Minimum direct gap, volume per atom and minimum optical phonon frequency across a set of crystals that contain oxygen

Using SIESTA 5.4.2 with vdW-DF-cx, the minimum direct gap, volume per atom and minimum optical phonon frequency were calculated for 12 crystals that contain oxygen, and the results are gathered in the table.

| crystal | structure | minimum direct gap (eV) | volume per atom (Å³) | min. optical phonon at Γ (cm⁻¹) |
|---|---|---|---|---|
| ZrO2 | fluorite | 3.7 | 10.97 | 264.4 |
| LiNbO3 | R-3 | 3.8 | 11.13 | 172.4 |
| ZrO2 | P4_2/nmc | 4.0 | 11.22 | 115.0 |
| TiGeO3 | cubic perovskite | 2.1 | 11.49 | -220.2 |
| BaTiO3 | cubic perovskite | 1.9 | 12.66 | -175.2 |
| Li2O | Pn-3m | 3.0 | 12.68 | -66.7 |
| HfTiO4 | I-4m2 | 2.5 | 12.70 | -117.5 |
| Cu2O | Pn-3m | 0.5 | 12.87 | 68.6 |
| Cu3AgO2 | R-3m | 0.7 | 14.07 | 60.7 |
| InAgO2 | R-3m | 0.9 | 15.06 | 77.0 |
| GePbO2 | P4mm | 1.6 | 16.30 | 92.5 |
| InBrO | Pmmn | 2.0 | 22.08 | 46.8 |

- At one end of the range sits ZrO2 (P4_2/nmc), with a minimum direct gap of 4.0 eV. At the other end is Cu2O, with 0.5 eV.
- Broadly, crystals with a larger volume per atom tend to have a smaller minimum direct gap.
- Not every crystal follows this pattern. Compare InBrO and Cu2O, whose volume per atom values are 22.08 Å³ and 12.87 Å³, respectively. Although the volume per atom of InBrO is larger, its minimum direct gap (2.0 eV) is larger than that of Cu2O (0.5 eV).
- A similar case is ZrO2 (P4_2/nmc) compared with ZrO2 (fluorite). Although the volume per atom of ZrO2 (P4_2/nmc) is larger (11.22 Å³ versus 10.97 Å³), its minimum direct gap is larger, at 4.0 eV compared with 3.7 eV.
- The volume per atom of HfTiO4, 12.70 Å³, is close to that of Cu2O, 12.87 Å³. Their minimum direct gap values, however, are clearly apart (2.5 eV for HfTiO4 and 0.5 eV for Cu2O).

Negative values in the phonon frequencies should be read as imaginary frequencies. Where they appear, the structure is not stable in this form.